## Results for films that contain silicon: minimum direct gap and surface energy

Using PBEsol in Quantum ESPRESSO 7.5, we calculate the minimum direct gap and surface energy for each of 10 films that contain silicon. The table shows the values.

| crystal | crystal structure | film | minimum direct gap (eV) | surface energy (J/m²) |
|---|---|---|---|---|
| ZrSiO4(100) | I-4m2 | 3.7 Å | 4.1 | 0.72 |
| MgSiO3(001) | C2/m | 22.1 Å | 2.8 | 1.55 |
| ZnSiN2(100) | Pna2_1 | 7.9 Å | 2.1 | 2.04 |
| HfSiO4(110) | F-43m | 8.7 Å | 0.9 | 1.60 |
| In2Si2O7(110) | C2/m | 15.6 Å | 2.6 | 0.92 |
| SrSiN2(010) | P2_1/c | 3.6 Å | 1.5 | 1.46 |
| SiO2(100) | P4_32_12 | 12.6 Å | 2.5 | 2.06 |
| Al2SiO5(001) | Cmcm | 13.6 Å | 5.0 | 1.54 |
| SiN2(110) | Pa-3 | 7.9 Å | 0.6 | 4.70 |
| CsKSiF6(110) | F-43m | 6.1 Å | 6.7 | 0.11 |

The minimum direct gap tends to fall as the surface energy rises: where the surface energy is higher, the minimum direct gap is mostly smaller. MgSiO3(001) and SrSiN2(010) go against this tendency. The surface energy of MgSiO3(001) is higher (1.55 J/m² against 1.46 J/m²), yet its minimum direct gap is larger (2.8 eV against 1.5 eV). We split the table into the 3 crystals that contain nitrogen and the others. The mean surface energy is 2.73 J/m² for the first group and 1.21 J/m² for the second. The surface energy is highest for SiN2(110), at 4.70 J/m², and lowest for CsKSiF6(110), at 0.11 J/m².